### Ionisation energy, band gap and electron affinity for sheets that contain lead

Calculations with LDA in GPAW 26.7.0 gave the ionisation energy, band gap and electron affinity shown here. The table contains 6 sheets that contain lead. These calculations start from structures relaxed with r2SCAN+D3(BJ).

```
crystal          form  ionisation energy (eV)  band gap (eV)  electron affinity (eV)
PbO          3 layers                    5.05            2.2                    2.86
PbI2     single layer                    6.57            2.4                    4.20
ZrPbBr6  single layer                    7.16            2.6                    4.51
HgPbTe2  single layer                    5.46            0.5                    4.99
SnPbI6       2 layers                    6.33            0.7                    5.59
PbF4         3 layers                   10.89            2.3                    8.62
```

The largest value of the ionisation energy is 10.89 eV, for PbF4. The smallest is 5.05 eV, for PbO. The ionisation energy mostly rises with the band gap. Crystals with a larger band gap usually show a higher ionisation energy. PbO and HgPbTe2 go against this tendency. PbO has the larger band gap of the two (2.2 eV against 0.5 eV). Yet its ionisation energy is lower (5.05 eV against 5.46 eV).